Table of density and basal-plane product of resistivity and mean free path: crystals that contain copper

The table lists 6 crystals that contain copper with their density and basal-plane product of resistivity and mean free path, all calculated with PBEsol in Quantum ESPRESSO.

| crystal | structure | density (g/cm³) | basal-plane product of resistivity and mean free path (×10⁻¹⁶ Ω m²) |
|---|---|---|---|
| Al2Cu | CdI2 type | 4.554 | 8.9 |
| Al3NiCuRu | P4mm | 6.663 | 9.7 |
| Al3CuIr | P3m1 | 7.381 | 13.9 |
| InCu2N | R-3m | 8.068 | 6.9 |
| InCu | P4/nmm | 8.509 | 6.8 |
| AlCuPt2 | I-4m2 | 14.431 | 15.3 |

The basal-plane products of resistivity and mean free path do not follow the densities in any clear way in these data. The density ranges from 4.554 g/cm³ for Al2Cu up to 14.431 g/cm³ for AlCuPt2.